We calculated the band gaps of 9 crystals that contain silicon. The method was LDA. The calculations ran in Quantum ESPRESSO 7.5. The column with the mean atomic mass needs no calculation. The formula determines it.

| crystal | structure | band gap (eV) | mean atomic mass (u) |
|---|---|---|---|
| Pd3Ru2Si10 | I4/mmm | 0.0 | 53.5 |
| Si2Ge2SnC | Imm2 | 0.0 | 55.4 |
| TaSiAs | P4/nmm | 0.0 | 94.7 |
| NiSiGe | half-Heusler | 0.0 | 53.1 |
| Si3Ge5 | R3m | 0.2 | 55.9 |
| MgSiAs2 | Pna2_1 | 1.3 | 50.6 |
| SiO2 | fluorite | 1.8 | 20.0 |
| Zn4Si3GeN8 | P1 | 3.3 | 33.2 |
| SiGeO4 | Pmma | 4.1 | 27.5 |

The band gap and the mean atomic mass tend to move in opposite directions. There may be exceptions. An exception is Si3Ge5. Its band gap of 0.2 eV is larger than the 0.0 eV of NiSiGe. Its mean atomic mass of 55.9 u is higher than the 53.1 u of NiSiGe.